# Calculated maximum zone-centre phonon frequency without LO shift, birefringence and electronic permittivity for crystals that contain niobium

The table lists maximum zone-centre phonon frequency without LO shift, birefringence and electronic permittivity for 7 crystals that contain niobium, calculated with LDA in VASP.

| crystal | max. phonon at Γ, no LO shift (cm⁻¹) | birefringence, extraordinary less ordinary index | electronic relative permittivity |
|---|---|---|---|
| ScNbO4 (P-4m2) | 676 | -0.384 | 6.89 |
| LuNbO4 (P-4m2) | 676 | -0.383 | 6.63 |
| YNbO4 (P-4m2) | 667 | -0.369 | 6.71 |
| KNbO3 (P4mm) | 569 | -0.140 | 5.99 |
| TaNbB2O8 (I-4m2) | 1008 | -0.024 | 5.50 |
| LiNbO3 (R3c) | 890 | -0.011 | 5.61 |
| K2TaNbO6 (Fm-3m) | 928 | 0.000 | 5.95 |

Where the maximum zone-centre phonon frequency without LO shift is higher, the electronic permittivity is mostly lower. The trend does not hold for ScNbO4 and KNbO3. With 676 cm⁻¹ against 569 cm⁻¹, the maximum zone-centre phonon frequency without LO shift of ScNbO4 is higher, while its electronic permittivity, 6.89 against 5.99, is higher.